Minimum direct gaps of crystals of four elements

I run r2SCAN+D3(BJ) calculations in GPAW for 11 crystals of four elements, and the table shows the resulting minimum direct gaps. Unlike the other columns, the mean atomic mass follows directly from the formula.

```
crystal       structure  minimum direct gap (eV)  mean atomic mass (u)
H25C23NO4           P-1                    1.999                     7
AlB2PN2              Cm                    1.464                    18
ZnCdH4O4           P2/m                    2.637                    25
K2CdI2F2         P4/mmm                    3.264                    69
Sn2AsPCl2            Pm                    1.841                    69
PtSn3Se2S6           Cm                    0.955                    75
ZrTi2Sn2Se10       C2/m                    0.414                    81
GeSnTeSe          P-6m2                    0.933                    99
Hf2TeSe2S            Pm                    0.484                   112
BiSb3Te2Se4          Pm                    0.671                   115
BiSbTe2Se            Pm                    0.406                   133
```

The minimum direct gap is largest for K2CdI2F2, at 3.264 eV, and smallest for BiSbTe2Se, at 0.406 eV. As a rule, though not a strict one, a crystal with a higher mean atomic mass has a smaller minimum direct gap. K2CdI2F2 and AlB2PN2 go against this: K2CdI2F2 has the higher mean atomic mass (69 u against 18 u), yet its minimum direct gap is larger, 3.264 eV against 1.464 eV. Averaged over the crystals that contain selenium, 6 in all, the minimum direct gap is 0.644 eV. For the rest it is 2.241 eV.